For 16 crystals that contain mercury, the elastic constant C13 and Poisson's ratio were calculated with Quantum ESPRESSO 7.5 at the PBEsol level and are given in the table. The column of mean atomic mass is derived from the formula of each crystal rather than calculated.

```
crystal    structure  mean atomic mass (u)  C13 (GPa)  Poisson's ratio
Zn3HgSe4       P-4m2                 89.08         51            0.326
Hg4Se3S         P3m1                133.92         38            0.379
AlHgAsSe         R3m                 95.37         41            0.317
MgCdHgTe3       P3m1                120.02         27            0.352
MgCdHgS3        P3m1                 72.25         42            0.371
Be2HgS3         P3m1                 52.47         50            0.289
Hg2SeS          P3m1                128.05         40            0.380
MgCdHgSe3       P3m1                 95.70         35            0.367
HgAs2O6        P-31m                 49.60         77            0.373
ZnHgS2           R3m                 82.52         49            0.352
HgCdTe2         P3m1                142.05         28            0.356
AlHgSbSe         R3m                107.08         33            0.314
ZnHgSe2       P6_3mc                105.98         40            0.349
ZnHgSe2          R3m                105.98         40            0.348
CdHgS2          P3m1                 94.28         44            0.377
ZnHgSeS          R3m                 94.25         45            0.350
```

For most crystals in the table, a higher elastic constant C13 corresponds to a lower mean atomic mass. One exception is Hg2SeS. Its elastic constant C13 is higher than that of MgCdHgSe3 (40 GPa against 35 GPa), but its mean atomic mass, 128.05 u, is higher than that of MgCdHgSe3, 95.70 u. Of the crystals in the table, 5 contain cadmium. Their mean elastic constant C13 is 35 GPa, while that of the others is 46 GPa.